Computed maximum atomic spin moment, outward shift of the neighbours and defect formation energy of point defects in crystals that contain chromium

The values of maximum atomic spin moment, outward shift of the neighbours and defect formation energy in the table come from PBEsol calculations in the unnamed code on 18 point defects in crystals that contain chromium.

```
crystal,crystal structure,defect,max. spin moment of an atom (μB),mean outward shift of neighbours (Å),defect formation energy (eV)
Sr2CrClO4,Pbcm,"O vacancy (site 2 of 2), cell of 31 atoms",1.646,0.1,4.568
CrCuS2,R3m,"S-on-Cu antisite, cell of 28 atoms",2.562,0.1,1.694
NaCrS2,R-3m,"Cr vacancy, cell of 27 atoms",2.339,0.2,3.402
MnCr2O4,spinel,"Cr vacancy, cell of 27 atoms",3.623,0.2,2.547
Hf2CrCN2,P3m1,"C-on-N antisite (next to 6 Hf), cell of 24 atoms",1.916,0.0,1.848
CrW2MoN4,Cm,"W vacancy (site 2 of 2), cell of 23 atoms",1.170,0.1,-0.502
Cr2FeS4,spinel,"Fe-on-Cr antisite, cell of 28 atoms",2.622,0.0,0.817
Nb3CrS6,P6_322,"Cr-on-Nb antisite (site 2 of 2), cell of 40 atoms",2.593,-0.1,2.117
Cr2O3,R-3c,"Cr vacancy, cell of 39 atoms",2.171,0.1,-1.468
Cr5Te8,C2/m,"Te vacancy (site 1 of 3), cell of 25 atoms",3.097,0.1,2.150
Cr2CuS4,spinel,"Cu-on-Cr antisite, cell of 28 atoms",2.380,0.0,2.021
Rb3Cr2Cl9,P6_3/mmc,"Cl vacancy (5-fold site), cell of 27 atoms",3.154,0.1,2.309
CrAu7,Fm-3m,"Au-on-Cr antisite, cell of 32 atoms",3.619,0.0,-0.726
Zr4CrN5,Immm,"Zr vacancy (site 1 of 2), cell of 29 atoms",2.257,0.1,3.283
NaCrSe2,R-3m,"Cr vacancy, cell of 27 atoms",2.581,0.2,2.668
ZrCr2N3,I4/mmm,"N vacancy (next to 5 Cr and 1 Zr), cell of 23 atoms",2.196,0.1,1.548
TaCr3Ag2S8,R-3m,"S vacancy (next to 1 Ag and 3 Cr), cell of 27 atoms",2.736,-0.4,2.270
CrCo3Si4,R3,"Si vacancy (next to 6 Co, 1 Cr and 6 Si), cell of 31 atoms",1.251,0.0,2.885
```

Sorting by the maximum atomic spin moment leaves the defect formation energy without any clear pattern. The maximum atomic spin moment reaches its maximum for the Cr vacancy in MnCr2O4 (3.623 μB) and its minimum for the W vacancy in CrW2MoN4 (1.170 μB). For the 4 crystals that contain nitrogen, the mean maximum atomic spin moment is 1.885 μB, while the remaining crystals average 2.598 μB. The Cr vacancy in MnCr2O4 and the Au-on-Cr antisite in CrAu7 have nearly the same maximum atomic spin moment (3.623 μB and 3.619 μB) but clearly different values of the defect formation energy (2.547 eV and −0.726 eV).

Defect energies refer to neutral defects, with atoms exchanged with the pure elements.